## Calculated formation energy and density of crystals of space group Pm that contain silicon

Listed are 14 crystals of space group Pm that contain silicon and their formation energy and density. The calculations used PET-OMat-S and were carried out in UPET.

```
crystal      formation energy (eV/atom)  density (g/cm³)
ZrNi2PtSi4                        −0.50             7.24
Ir4SiGe3                          −0.41            13.44
TaSi5Ge3C3                         0.31             5.33
PdPt3Si4                          −0.64            10.93
Hf3SiGe2N8                        −0.93             6.78
CoPd4PtSi3                        −0.55            10.03
ZrHfTa2Si4                        −0.66             9.45
HfNiRu2Si4                        −0.44             7.87
Ti2Co3PtSi2                       −0.47             8.29
IrRu7Si6Ge2                       −0.49             8.98
HfSi5N8                           −1.11             4.40
ZrNi2PdSi4                        −0.46             6.17
Pd4Si3Ge                          −0.50             7.82
Ni3IrSi2Ge2                       −0.42             8.71
```

The density does not follow the formation energy in any consistent way here.